Table of formation energy and net spin moment per atom for crystals that contain barium

This entry gives formation energy and net spin moment per atom for 8 crystals that contain barium. The values come from PBE calculations in GPAW 26.7.0. The column for mean atomic mass is not computed. It is taken from the chemical formula.

| crystal | structure | formation energy (eV/atom) | net moment per atom (μB) | mean atomic mass (u) |
|---|---|---|---|---|
| Ba2ZrVO6 | P4/mmm | −2.92 | 0.10 | 51.28 |
| Ba2TaFeO6 | Fm-3m | −2.54 | 0.50 | 60.74 |
| BaSr3Mn4O12 | P-6m2 | −2.22 | 0.60 | 40.60 |
| Ba2ZnReO6 | Fm-3m | −2.13 | 0.10 | 62.22 |
| BaFeCuAs2 | I-4m2 | −0.55 | 0.00 | 81.31 |
| BaFeAuAs2 | I-4m2 | −0.48 | 0.00 | 108.00 |
| BaFeAgAs2 | I-4m2 | −0.44 | 0.00 | 90.18 |
| BaMnPbSb | Imm2 | −0.29 | 0.01 | 130.31 |

Net spin moment per atom and mean atomic mass tend to move in opposite directions. Where the net spin moment per atom is larger, the mean atomic mass is mostly lower. An example that breaks the trend is BaMnPbSb, whose net spin moment per atom of 0.01 μB is larger than the 0.00 μB of BaFeCuAs2, but whose mean atomic mass of 130.31 u is higher than the 81.31 u of BaFeCuAs2. The mean net spin moment per atom is 0.33 μB over the 4 crystals that contain oxygen. Over the others it is 0.00 μB.